### Crystals that contain indium: minimum direct gaps

For this comparison I took 11 crystals that contain indium and calculated their minimum direct gaps with r2SCANh, using VASP 6.6.1. I used crystal structures that had already been relaxed with r2SCAN. The mean atomic mass is not a result of the calculations. I read it off the formula.

| crystal | structure | mean atomic mass (u) | minimum direct gap (eV) |
|---|---|---|---|
| In4SbP3 | P-43m | 84.25 | 0.776 |
| AlGaIn4As6 | Cm | 83.79 | 0.909 |
| AlGaIn2As4 | R3m | 78.25 | 0.875 |
| Ga3In2As4N | R3m | 75.25 | 0.279 |
| GaInCdO4 | R3m | 51.56 | 2.002 |
| ScInN2 | P4/mmm | 46.95 | 1.955 |
| RbKLiInCl6 | F-43m | 45.90 | 4.383 |
| InGaZnO4 | R3m | 44.85 | 2.662 |
| AlGa4InN6 | P3m1 | 42.06 | 1.929 |
| KInP2S7 | C2 | 40.03 | 3.193 |
| Sc2Al3InN6 | P-3m1 | 30.81 | 3.150 |

The mean atomic mass and the minimum direct gap largely move against each other: the higher the one, the smaller the other, as a rule. The tendency does not hold for AlGaIn4As6 compared with Ga3In2As4N. Although the mean atomic mass of AlGaIn4As6 is higher (83.79 u against 75.25 u), its minimum direct gap, 0.909 eV, is larger than the 0.279 eV of Ga3In2As4N.

If I sort the table by minimum direct gap, RbKLiInCl6 comes out on top at 4.383 eV and Ga3In2As4N at the bottom at 0.279 eV. If I separate the 3 crystals that contain arsenic from the others, their mean minimum direct gap comes to 0.688 eV, compared with 2.506 eV.